Listed below are 9 crystals of space group Ccce together with their density of states near the Fermi level and lattice parameter c, as calculated with PBEsol in SIESTA 5.4.2.

| crystal | DOS within 0.2 eV of the Fermi level (states/eV per atom) | c (Å) |
|---|---|---|
| CuSn4 | 0.43 | 6.32 |
| Ag4Au | 0.24 | 5.29 |
| PdSn4 | 0.32 | 6.45 |
| PdSb4 | 0.60 | 6.50 |
| Mg4Pd | 0.37 | 6.30 |
| In4Au | 0.38 | 6.44 |
| PtSi4 | 0.12 | 5.57 |
| PtSn4 | 0.34 | 6.45 |
| AuSn4 | 0.43 | 6.50 |

Of the crystals in the table, PdSb4 has the highest density of states near the Fermi level, at 0.60 states/eV per atom, and PtSi4 the lowest, at 0.12 states/eV per atom. The lattice parameter c and the density of states near the Fermi level broadly go together: where the lattice parameter c is larger, the density of states near the Fermi level is usually higher as well. Compare PdSn4 with CuSn4. Although PdSn4 has the larger lattice parameter c (6.45 Å versus 6.32 Å), its density of states near the Fermi level of 0.32 states/eV per atom is lower than that of CuSn4, which is 0.43 states/eV per atom.